Band gap, electron affinity and ionisation energy in single layers, calculated values

Listed below are 16 single layers with their band gap, electron affinity and ionisation energy, all calculated in GPAW with PBEsol. The geometries used here had been relaxed with PBE.

```json
[
  {"crystal": "LiInCl4", "band gap (eV)": 3.4, "electron affinity (eV)": 4.7, "ionisation energy (eV)": 8.0},
  {"crystal": "MgCdHg2Br8", "band gap (eV)": 2.2, "electron affinity (eV)": 4.9, "ionisation energy (eV)": 7.1},
  {"crystal": "IO3", "band gap (eV)": 1.9, "electron affinity (eV)": 6.2, "ionisation energy (eV)": 8.1},
  {"crystal": "SbN", "band gap (eV)": 1.7, "electron affinity (eV)": 3.2, "ionisation energy (eV)": 4.9},
  {"crystal": "SnS2", "band gap (eV)": 1.5, "electron affinity (eV)": 5.3, "ionisation energy (eV)": 6.8},
  {"crystal": "MnPO3", "band gap (eV)": 1.3, "electron affinity (eV)": 5.4, "ionisation energy (eV)": 6.7},
  {"crystal": "YGeSbSe4", "band gap (eV)": 1.2, "electron affinity (eV)": 4.6, "ionisation energy (eV)": 5.8},
  {"crystal": "ZrSn2S6", "band gap (eV)": 0.9, "electron affinity (eV)": 5.8, "ionisation energy (eV)": 6.7},
  {"crystal": "GeBiSbTe2Se2", "band gap (eV)": 0.9, "electron affinity (eV)": 4.7, "ionisation energy (eV)": 5.6},
  {"crystal": "CuAuBr2O4", "band gap (eV)": 0.8, "electron affinity (eV)": 5.5, "ionisation energy (eV)": 6.3},
  {"crystal": "ZrHfSiGeTe8", "band gap (eV)": 0.7, "electron affinity (eV)": 3.9, "ionisation energy (eV)": 4.6},
  {"crystal": "Ge2SnSb6Te12", "band gap (eV)": 0.7, "electron affinity (eV)": 4.1, "ionisation energy (eV)": 4.8},
  {"crystal": "Zr2SeS3", "band gap (eV)": 0.7, "electron affinity (eV)": 5.4, "ionisation energy (eV)": 6.1},
  {"crystal": "Sc2Te3", "band gap (eV)": 0.6, "electron affinity (eV)": 4.8, "ionisation energy (eV)": 5.4},
  {"crystal": "MnFeP2Se6", "band gap (eV)": 0.4, "electron affinity (eV)": 4.5, "ionisation energy (eV)": 4.9},
  {"crystal": "Bi2As2TeSe3S2", "band gap (eV)": 0.3, "electron affinity (eV)": 5.2, "ionisation energy (eV)": 5.5}
]
```

In most cases, a crystal with a larger band gap also has a higher ionisation energy. SbN runs against this: its band gap is larger than that of CuAuBr2O4 (1.7 eV against 0.8 eV), yet its ionisation energy is lower (4.9 eV against 6.3 eV). The largest band gap is found for LiInCl4 and the smallest for Bi2As2TeSe3S2, with 3.4 eV and 0.3 eV. The 5 crystals that contain tellurium have a mean band gap of 0.6 eV. The others average 1.5 eV.